Table of volume per atom and effective hole mass, crystals that contain strontium

All values below are calculated results, not measurements: volume per atom and effective hole mass of 12 crystals that contain strontium, obtained with HSE06 using VASP.

```
crystal,structure,volume per atom (Å³),hole mass (mₑ)
Sr2TiO4,I4/mmm,13.550,1.4
SrMg2AsP,P3m1,24.025,0.3
SrSe,CsCl type,27.451,0.3
Sr2Cu2SeSF2,P4mm,17.767,0.8
Sr2CaSe3,P-3m1,29.258,0.4
SrCaO2,P-3m1,15.517,1.1
SrO,rock salt,17.233,0.8
SrO,CsCl type,15.008,0.7
SrHfO3,I4/mcm,13.553,2.0
Sr2CaTe3,P-3m1,35.810,0.3
SrSiO3,cubic perovskite,9.747,0.9
SrBi2O6,P-31m,15.995,4.5
```

Of all entries, Sr2CaTe3 has the largest volume per atom, at 35.810 Å³. SrSiO3 has the smallest, at 9.747 Å³. As volume per atom goes up, effective hole mass mostly goes down: entries with a larger volume per atom usually show a smaller effective hole mass. SrBi2O6 goes against this: its volume per atom is larger than that of SrSiO3 (15.995 Å³ against 9.747 Å³), yet its effective hole mass is larger (4.5 mₑ against 0.9 mₑ). Another case of this kind concerns Sr2CaSe3 and SrMg2AsP. Of the two, Sr2CaSe3 has the larger volume per atom, 29.258 Å³ as opposed to 24.025 Å³, whereas its effective hole mass is larger: 0.4 mₑ against 0.3 mₑ for SrMg2AsP.